For 13 crystals of space group Pm, the table gives the effective hole mass and mean nearest-neighbour distance as r2SCAN calculations in the unnamed plane-wave code yield them. We derive the mean atomic mass from the formula rather than from the calculations.

```
crystal        hole mass (mₑ)  mean atomic mass (u)  mean nearest-neighbour distance (Å)
Ta3VO10                   2.9                    54                                 1.84
TaNbSb2O10                1.9                    48                                 1.91
ZrSi7C8                   1.1                    24                                 1.90
MgMnCu4Si2S8              0.8                    40                                 2.21
Sc4AlGaIn4N10             0.8                    44                                 2.22
SiC3N4                    0.7                    15                                 1.49
Y2ScIn3N6                 0.7                    54                                 2.17
BaZnSeO                   0.6                    74                                 2.25
Al2GaBN4                  0.6                    24                                 1.74
Ga7BN8                    0.5                    38                                 1.83
BaCdSeO                   0.5                    86                                 2.42
Al4As3P                   0.4                    45                                 2.42
Si4GeSnC2                 0.2                    41                                 2.05
```

On the whole, the mean nearest-neighbour distance grows with the mean atomic mass: where the mean atomic mass is higher, the mean nearest-neighbour distance is mostly larger too. Compare Ta3VO10 with MgMnCu4Si2S8: the mean atomic mass of Ta3VO10, 54 u, exceeds that of MgMnCu4Si2S8, 40 u, yet the mean nearest-neighbour distance of Ta3VO10, 1.84 Å, is smaller than the 2.21 Å of MgMnCu4Si2S8. Another pair runs against the tendency. Although Y2ScIn3N6 shows the higher mean atomic mass (54 u, compared with 45 u for Al4As3P), its mean nearest-neighbour distance of 2.17 Å is smaller than that of Al4As3P (2.42 Å).